### Shear modulus and volume per atom of crystals of four elements

The table below lists the shear modulus and volume per atom of 9 crystals of four elements, which I calculated with PET-OMat-S in UPET 0.3.1.

| crystal | shear modulus (GPa) | volume per atom (Å³) |
|---|---|---|
| CaCoNiSn2 (I-4m2) | 8.72 | 20.658 |
| Al2In4Sb3As3 (Cm) | 22.40 | 30.686 |
| LuInCuAu (F-43m) | 25.83 | 19.119 |
| Li2Mg2BiAs (P2_1/m) | 26.06 | 20.434 |
| Ti2VNiSi4 (Pm) | 57.01 | 13.834 |
| Ti2WSiC4 (P3m1) | 60.64 | 12.538 |
| Ni5Ir3Si6Ge2 (Pm) | 68.48 | 13.574 |
| Al4GaInN6 (Cm) | 102.75 | 11.641 |
| Nb4V2C3N3 (C2/m) | 139.42 | 10.565 |

- I see a tendency for the shear modulus to run against the volume per atom: where the volume per atom is larger, the shear modulus is mostly lower.
- An example against the trend: Al2In4Sb3As3 has a larger volume per atom than CaCoNiSn2, 30.686 Å³ compared with 20.658 Å³, and still a higher shear modulus, 22.40 GPa compared with 8.72 GPa.
- Nb4V2C3N3 has the highest shear modulus in the table, at 139.42 GPa, and CaCoNiSn2 the lowest shear modulus, at 8.72 GPa.